**Work function and surface energy for films with (110) faces**

17 films with (110) faces, each with its work function and surface energy. The numbers come from my PBEsol calculations in the unnamed plane-wave code.

| crystal | crystal structure | film | work function (eV) | surface energy (J/m²) |
|---|---|---|---|---|
| TaNb4Mo5(110) | P4/mmm | 9.0 Å | 4.55 | 2.858 |
| CoRu(110) | P4/mmm | 3.6 Å | 4.87 | 3.111 |
| NiMoO4(110) | Cmcm | 9.4 Å | 4.52 | 2.131 |
| AlPd(110) | P2_13 | 6.9 Å | 4.60 | 1.920 |
| TaAlCu2(110) | P4/mmm | 8.1 Å | 4.45 | 2.006 |
| Sc6As2S(110) | C2/m | 10.6 Å | 3.41 | 1.550 |
| TiSiGe(110) | Fdd2 | 10.6 Å | 4.31 | 1.828 |
| MgNbPt2(110) | P4/mmm | 4.0 Å | 4.36 | 2.103 |
| Ta2CoRu(110) | P4/mmm | 4.3 Å | 4.38 | 2.366 |
| Ti2TaBi(110) | P4/mmm | 12.3 Å | 4.22 | 1.400 |
| CuSn4(110) | Ccce | 11.1 Å | 4.21 | 0.570 |
| Ta5W4Mo(110) | P4/mmm | 9.1 Å | 4.81 | 3.108 |
| FeCoB(110) | Fmmm | 5.3 Å | 4.54 | 3.069 |
| YPtSb(110) | half-Heusler | 11.5 Å | 3.67 | 1.314 |
| Fe5Co2Ni3(110) | P2/m | 4.3 Å | 4.88 | 2.614 |
| FeCo(110) | CsCl type | 5.9 Å | 5.00 | 2.696 |
| Ta2V3CN4(110) | I4/mmm | 4.2 Å | 3.48 | 1.328 |

A higher surface energy tends to go with a larger work function, though not in every case. Compare Ta2CoRu(110) and AlPd(110). The surface energy of Ta2CoRu(110) is higher (2.366 J/m² against 1.920 J/m²), but its work function, 4.38 eV, is smaller than that of AlPd(110), 4.60 eV. I see one more departure in Sc6As2S(110) and CuSn4(110). Although Sc6As2S(110) has the higher surface energy at 1.550 J/m² (CuSn4(110): 0.570 J/m²), the work function of Sc6As2S(110) is smaller, at 3.41 eV compared with 4.21 eV for CuSn4(110). Crystals that contain iron (3 of them) show a mean work function of 4.81 eV. The others show 4.27 eV.